**Crystals that contain calcium compared by band gap and volume per atom**

These 8 crystals that contain calcium are listed with their band gap and volume per atom, which we calculated with LDA in the unnamed plane-wave code. Keep in mind that LDA usually gives band gaps below the measured ones.

| crystal | structure | band gap (eV) | volume per atom (Å³) |
|---|---|---|---|
| Ca3Mg | P-6m2 | 0.00 | 34.28 |
| CaZn | rock salt | 0.00 | 26.18 |
| CaPd2As2 | I4/mmm | 0.00 | 18.01 |
| CaC2 | I4/mmm | 0.87 | 14.78 |
| CaSe | rock salt | 1.71 | 24.27 |
| CaTiO3 | Pnma | 2.43 | 10.68 |
| RbCaH3 | cubic perovskite | 2.83 | 17.01 |
| CaF2 | fluorite | 7.38 | 12.59 |

As the volume per atom goes up, the band gap mostly goes down. CaSe breaks this: its volume per atom is larger than that of CaPd2As2, 24.27 Å³ against 18.01 Å³, yet its band gap is larger, 1.71 eV against 0.00 eV. The volume per atom spans from CaTiO3, at 10.68 Å³, to Ca3Mg, at 34.28 Å³.